We calculated the formation energy, band gap and mean nearest-neighbour distance of 10 crystals of space group F-43m. The method was AM05, and the program was SIESTA.

```
crystal,formation energy (eV/atom),band gap (eV),mean nearest-neighbour distance (Å)
ZrSiO4,-2.9160,5.42,1.690
HfSiO4,-2.9587,5.38,1.684
CsLiWO4,-2.3487,4.76,2.042
CsLiCrO4,-2.2152,2.94,1.927
BaMgHfTiO6,-2.9739,1.63,2.139
Al5CuS8,-0.9811,1.44,2.311
CdHgS2,-0.5315,0.41,2.527
Li2AgBi,-0.3515,0.00,2.935
NaLiTi4O8,-2.9584,0.00,2.009
Li2AuBi,-0.4127,0.00,2.918
```

Of all crystals listed, Li2AgBi has the highest formation energy (-0.3515 eV/atom). BaMgHfTiO6 has the lowest formation energy (-2.9739 eV/atom). Crystals with a higher formation energy tend to have a larger mean nearest-neighbour distance. The trend is not strict.

Compare ZrSiO4 with BaMgHfTiO6. The formation energy is -2.9160 eV/atom for ZrSiO4 and -2.9739 eV/atom for BaMgHfTiO6. The mean nearest-neighbour distance, however, is 1.690 Å for ZrSiO4 and 2.139 Å for BaMgHfTiO6, so that of ZrSiO4 is smaller. The 6 crystals that contain oxygen have a mean formation energy of -2.7285 eV/atom. For the others, the mean is -0.5692 eV/atom.